Crystals of three elements: minimum direct gaps

For 11 crystals of three elements, the minimum direct gaps were calculated with PBEsol using FLEUR. The results are given below. The geometries used here had been relaxed with LDA. No calculation is involved in the mean atomic mass, which is determined by the formula.

```
crystal         structure  minimum direct gap (eV)  mean atomic mass (u)
KHF2               I4/mcm                    7.564                    20
AlCuO2               R-3m                    2.516                    31
NbAlO4               Cmmm                    1.444                    31
Zr2TiO6              Immm                    1.892                    36
SrTiO3   cubic perovskite                    2.210                    37
NaBrF              I4/mmm                    0.992                    41
TaAlO4              P-4m2                    3.111                    45
TaNbO5                 Pm                    2.546                    51
ZrHfO4               Cmmm                    3.698                    56
HfSnO4               Cmmm                    2.485                    60
MgHgSe2               R3m                    0.260                    96
```

In these data, the minimum direct gap gives no clear indication of the mean atomic mass. The largest minimum direct gap in the table belongs to KHF2, at 7.564 eV. The smallest minimum direct gap belongs to MgHgSe2, at 0.260 eV.